**Table of electron affinity, minimum direct gap and ionisation energy for films with (110) faces**

For 9 films with (110) faces, the table reports the electron affinity, minimum direct gap and ionisation energy as calculated with LDA in Quantum ESPRESSO 7.5.

```
crystal        crystal structure                     film  electron affinity (eV)  minimum direct gap (eV)  ionisation energy (eV)
NbBO4(110)              I4_1/amd                    4.4 Å                     5.6                      2.6                     8.1
In2SbAs(110)                   –   9 Å, As at the surface                     4.3                      0.6                     4.9
Si4SO7(110)                    –   12 Å, S at the surface                     4.3                      3.0                     7.2
InSb(110)            zinc blende                   11.4 Å                     4.2                      0.6                     4.7
CdTe(110)            zinc blende                    9.1 Å                     4.0                      1.4                     5.4
MgZnO2(110)               P4/mmm                   12.6 Å                     3.3                      2.9                     4.8
MgO(110)               rock salt                    8.8 Å                     2.8                      2.2                     5.0
KNa2TlH4(110)                  –  10 Å, Tl at the surface                     2.3                      1.5                     3.7
YScAl2N4(110)                  –    8 Å, Y at the surface                     1.9                      0.2                     2.2
```

Of all entries, NbBO4(110) has the largest electron affinity (5.6 eV) and YScAl2N4(110) the smallest electron affinity (1.9 eV). The ionisation energy and the electron affinity mostly rise together: a higher ionisation energy usually comes with a larger electron affinity. Against the trend, the electron affinity of MgO(110) is smaller than that of InSb(110), 2.8 eV against 4.2 eV, although its ionisation energy is higher, 5.0 eV against 4.7 eV. The tendency fails for CdTe(110) and In2SbAs(110) too. Here CdTe(110) has the higher ionisation energy, 5.4 eV against 4.9 eV, but its electron affinity (4.0 eV) is smaller than that of In2SbAs(110) (4.3 eV).